### The lattice parameter a, effective electron mass, minimum direct gap and density of crystals of space group R-3 that contain oxygen

For 7 crystals of space group R-3 that contain oxygen, the following table gives the lattice parameter a, effective electron mass, minimum direct gap and density. All values were calculated with LAK, using VASP 6.6.1.

```
crystal,a (Å),electron mass (mₑ),minimum direct gap (eV),density (g/cm³)
NaSbO3,5.32,0.4,3.88,4.96
Cu2WSnO6,5.27,0.9,0.78,7.78
TaPb2BiO6,6.18,0.6,2.50,9.55
Li8PbO6,5.56,0.7,3.07,4.23
TaSn2BiO6,6.31,1.1,2.38,7.75
Li8HfO6,5.47,1.6,6.54,4.12
AgSbO3,5.37,0.3,0.88,6.48
```

By and large, the density falls as the minimum direct gap rises in this table, so that a larger minimum direct gap usually means a lower density. The tendency has exceptions. One is TaPb2BiO6, which has a larger minimum direct gap than AgSbO3 (2.50 eV against 0.88 eV) but a density of 9.55 g/cm³, higher than the 6.48 g/cm³ of AgSbO3. The highest density in the table belongs to TaPb2BiO6, at 9.55 g/cm³, and the lowest to Li8HfO6, at 4.12 g/cm³.

It should be borne in mind that such calculations say nothing about whether each of these crystals can be prepared. Some are known only on paper.